The following table contains calculated effective electron mass and volume per atom for 11 crystals of four elements. All calculations used r2SCAN and were run in VASP 6.6.1.

| crystal | electron mass (mₑ) | volume per atom (Å³) |
|---|---|---|
| Al2In2BiAs3 (Pm) | 0.036 | 27.703 |
| AlGa3In6P10 (C2) | 0.116 | 23.528 |
| MgZn8CdSe10 (P3m1) | 0.137 | 23.669 |
| Li2HgSiTe4 (I-42m) | 0.150 | 30.554 |
| Ca6Sb2AsN (Fm-3m) | 0.270 | 27.337 |
| Mg2SiSnO6 (R3) | 0.404 | 9.935 |
| Y2AlInN4 (Pmm2) | 0.466 | 12.678 |
| Mg2ZrTiO6 (I4mm) | 0.522 | 13.465 |
| LaPb2BiO6 (R-3) | 0.580 | 16.629 |
| SrSc2B2O7 (R32) | 0.621 | 16.619 |
| BaSrTi2O6 (Amm2) | 0.701 | 12.457 |

On the whole, the volume per atom tends to be smaller where the effective electron mass is larger. The trend does not hold for SrSc2B2O7 and Mg2SiSnO6. The effective electron mass is larger for SrSc2B2O7 (0.621 mₑ) than for Mg2SiSnO6 (0.404 mₑ), but the volume per atom of SrSc2B2O7, 16.619 Å³, is larger than the 9.935 Å³ of Mg2SiSnO6. The values of volume per atom span the interval between 9.935 Å³, for Mg2SiSnO6, and 30.554 Å³, for Li2HgSiTe4.